Table of density and volume per atom for crystals that contain indium

Calculations with revPBE in the unnamed plane-wave code gave the density and volume per atom of 10 crystals that contain indium. The table shows the results. The mean atomic mass is not a calculated result. It follows from the formula.

```
crystal,mean atomic mass (u),density (g/cm³),volume per atom (Å³)
InTe (rock salt),121,6.30,32.0
InSn (CsCl type),117,6.78,28.6
InSn (NiAs type),117,6.25,31.0
InSn (Cmme),117,6.75,28.7
In2SbP (P-4m2),96,4.96,32.0
In2AsP (P-4m2),84,4.86,28.6
In2PN (P-4m2),69,5.36,21.3
InN (rock salt),64,8.07,13.3
MgIn2SnO6 (P-6m2),47,5.81,13.4
TiInO3 (cubic perovskite),42,5.72,12.2
```

There is a trend between the mean atomic mass and the volume per atom. Crystals with a higher mean atomic mass mostly show a larger volume per atom. InSn (CsCl type) and In2SbP break the pattern. The mean atomic mass is 117 u for InSn (CsCl type) and 96 u for In2SbP. The volume per atom is 28.6 Å³ for InSn (CsCl type) and 32.0 Å³ for In2SbP, so that of InSn (CsCl type) is smaller.